# Minimum direct gaps of crystals that contain zirconium from calculation

For this numerical experiment the minimum direct gaps of 12 crystals that contain zirconium were calculated with WC, using SIESTA, and the results are collected in the following table. The structures used here were not relaxed in the present calculations but had previously been relaxed with PBE. Unlike the other columns, the mean atomic mass was not calculated but derived from the formula of each crystal.

| crystal | structure | mean atomic mass (u) | minimum direct gap (eV) |
|---|---|---|---|
| ZrHfO4 | Pban | 56 | 4.23 |
| Zr2HfGeO8 | P1 | 47 | 3.87 |
| ZrHfO4 | Cmmm | 56 | 3.40 |
| Ba2SrZr3O9 | P-3m1 | 52 | 3.25 |
| ZrTiGe4O12 | C2 | 35 | 3.12 |
| Ba3ZrTi2O9 | Amm2 | 50 | 3.04 |
| Ca2ZrTiO6 | I4/m | 32 | 2.81 |
| Zr3TiO8 | Pmm2 | 37 | 2.77 |
| ZrSi2N4 | Pm | 29 | 2.15 |
| Zr2N2O | P2_1/m | 45 | 1.51 |
| ZrSi2GeO8 | I-4m2 | 29 | 1.03 |
| ZrGeO4 | P-4m2 | 38 | 0.82 |

As a rule, though not without exceptions, the crystals with a higher mean atomic mass are also those with a larger minimum direct gap. One pair that departs from this trend is Zr2N2O and ZrTiGe4O12. Although the mean atomic mass of Zr2N2O is higher (45 u compared with 35 u), its minimum direct gap of 1.51 eV is smaller than the 3.12 eV found for ZrTiGe4O12.

In the results for ZrGeO4 and Ca2ZrTiO6, the expected ordering is broken once more, as the minimum direct gap of ZrGeO4, 0.82 eV, is smaller than the 2.81 eV of Ca2ZrTiO6, even though ZrGeO4 has the higher mean atomic mass, with 38 u compared with 32 u. Of all the crystals listed, ZrHfO4 (Pban) shows the largest minimum direct gap (4.23 eV) and ZrGeO4 the smallest (0.82 eV). The mean minimum direct gap amounts to 3.83 eV among the 3 crystals that contain hafnium and to 2.28 eV among the remaining ones.